## Calculated maximum zone-centre phonon frequency without LO shift and minimum direct gap for a set of crystals that contain gallium

The table below collects the maximum zone-centre phonon frequency without LO shift and minimum direct gap of 9 crystals that contain gallium, all of which were calculated at the r2SCAN+D3(BJ)-ATM level with the unnamed code.

```
crystal          max. phonon at Γ, no LO shift (cm⁻¹)  minimum direct gap (eV)
GaAs (wurtzite)                                269.56                    1.059
Al2GaInN4 (I-4)                                725.80                    2.593
GaInS2 (P-6m2)                                 339.07                    1.565
Al5GaP6 (P31m)                                 446.23                    2.477
Ga3InN4 (Pm)                                   710.18                    1.393
YV2GaO8 (I-4)                                  858.46                    2.279
GaInS2 (R3m)                                   329.50                    1.490
Ga5InP6 (Cm)                                   390.57                    1.774
GaSe (R3m)                                     309.58                    1.479
```

The largest minimum direct gap in the set belongs to Al2GaInN4 (2.593 eV), and the smallest to GaAs (1.059 eV). The data suggest that the minimum direct gap is generally larger in crystals whose maximum zone-centre phonon frequency without LO shift is higher. A counterexample is provided by Ga3InN4, whose maximum zone-centre phonon frequency without LO shift is higher than that of GaInS2 (P-6m2) (710.18 cm⁻¹ against 339.07 cm⁻¹) while its minimum direct gap is smaller (1.393 eV against 1.565 eV).